# The minimum optical phonon frequency and elastic constant C12 of crystals of four elements

For 9 crystals of four elements, the table gives the minimum optical phonon frequency and elastic constant C12. These are calculated values, obtained with MACE-MPA-0 in MACE 0.3.16.

| crystal | min. optical phonon at Γ (cm⁻¹) | C12 (GPa) |
|---|---|---|
| ZrHfGe2O8 (I-4m2) | 114.24 | 75.82 |
| Fe2Co2Ni3Pt (P4mm) | 113.48 | 156.78 |
| CaLi2SiO4 (P3_121) | 97.83 | 38.61 |
| CoBiSO2 (P4mm) | 89.15 | 63.76 |
| ScCuSn2O6 (R3) | 84.76 | 128.19 |
| Mn2In8CuAg (P422) | 40.87 | 46.02 |
| ZnAg2SnO4 (P-3m1) | 23.70 | 61.52 |
| NaLaTi2O6 (Fm-3m) | −178.33 | 114.15 |
| Mg2ZnGeO4 (P4/mmm) | −330.11 | 111.53 |

Knowing the elastic constant C12 of a crystal here tells you little about its minimum optical phonon frequency. A word on reading the phonon table: frequencies are imaginary wherever a negative number is shown, and that tells us the structure is unstable in this form.